Crystals of three elements: minimum direct gap, effective hole mass and effective electron mass

The following 11 crystals of three elements were calculated with TPSS in VASP, and the table gives their minimum direct gap, effective hole mass and effective electron mass. The crystal structures had been relaxed with PBEsol before these calculations. The column of mean atomic mass is included for reference and is determined by composition alone.

| crystal | structure | minimum direct gap (eV) | hole mass (mₑ) | electron mass (mₑ) | mean atomic mass (u) |
|---|---|---|---|---|---|
| LaSb3O8 | Cm | 2.437 | 2.1 | 1.4 | 52.7 |
| Ti3SnO8 | R-3 | 1.987 | 0.8 | 1.3 | 32.5 |
| Zr3Hf2O10 | R-3m | 3.842 | 0.7 | 0.9 | 52.7 |
| GeTeO4 | Cmmm | 1.701 | 0.6 | 0.8 | 44.0 |
| MgSnO2 | P2_1/m | 2.489 | 1.2 | 0.6 | 43.8 |
| Cs4ZnCl6 | Im-3m | 4.510 | 2.8 | 0.5 | 73.6 |
| SnTeO4 | Cmmm | 1.859 | 0.6 | 0.4 | 51.7 |
| GaAlP2 | P3m1 | 1.799 | 0.3 | 0.3 | 39.7 |
| Mg4Te3Se | R3m | 2.244 | 0.5 | 0.2 | 69.9 |
| Zn4Te3Se | R3m | 0.892 | 0.2 | 0.1 | 90.4 |
| Cd4Te3Se | R3m | 0.601 | 0.2 | 0.1 | 113.9 |

The minimum direct gap ranges from 0.601 eV for Cd4Te3Se to 4.510 eV for Cs4ZnCl6. The minimum direct gap and the effective hole mass broadly rise together: a larger minimum direct gap usually comes with a larger effective hole mass. Zr3Hf2O10 and LaSb3O8 do not follow this tendency. Zr3Hf2O10 has the larger minimum direct gap (3.842 eV against 2.437 eV), but its effective hole mass (0.7 mₑ) is smaller than that of LaSb3O8 (2.1 mₑ). For the 5 crystals in the table that contain tellurium, the minimum direct gap averages 1.459 eV. The remaining crystals average 2.844 eV.